Calculated defect formation energy and outward shift of the neighbours of point defects in crystals that contain tellurium

For 6 point defects in crystals that contain tellurium I calculated the defect formation energy and outward shift of the neighbours with PBE, using Quantum ESPRESSO, and the following table sets out the results.

```
crystal    crystal structure                                             defect  defect formation energy (eV)  mean outward shift of neighbours (Å)
GeBi2Te4                   –         Te-on-Bi antisite, sheet, cell of 28 atoms                         1.322                                 0.110
PtTeSe                  P3m1                Te-on-Pt antisite, cell of 27 atoms                         1.656                                 0.238
SnPb2TeS2               P3m1                 S-on-Sn antisite, cell of 24 atoms                         1.766                                 0.098
Cd3Te2Se              P6_3mc        Cd vacancy (next to 4 Te), cell of 35 atoms                         2.494                                −0.278
Cd2TeSe                  R3m  Cd-on-Te antisite (site 2 of 2), cell of 32 atoms                         2.538                                 0.040
Zn4Te2SeS               Amm2                       Te vacancy, cell of 31 atoms                         2.859                                −0.311
```

On the whole, crystals with a higher defect formation energy have a smaller outward shift of the neighbours, though the rule is not strict. Not every pair fits. For the Te-on-Pt antisite in PtTeSe and the Te-on-Bi antisite in GeBi2Te4 the defect formation energy is 1.656 eV and 1.322 eV, the outward shift of the neighbours 0.238 Å and 0.110 Å, so the Te-on-Pt antisite in PtTeSe has the larger outward shift of the neighbours in spite of its higher defect formation energy. If we sort the table by defect formation energy, the Te-on-Bi antisite in GeBi2Te4 comes at one end with 1.322 eV and the Te vacancy in Zn4Te2SeS at the other with 2.859 eV. The Cd vacancy in Cd3Te2Se and the Cd-on-Te antisite in Cd2TeSe have nearly the same defect formation energy (2.494 eV and 2.538 eV), but their outward shift of the neighbours differs clearly: −0.278 Å against 0.040 Å. I treat all defects as neutral, with energies referred to atoms exchanged with the pure elements.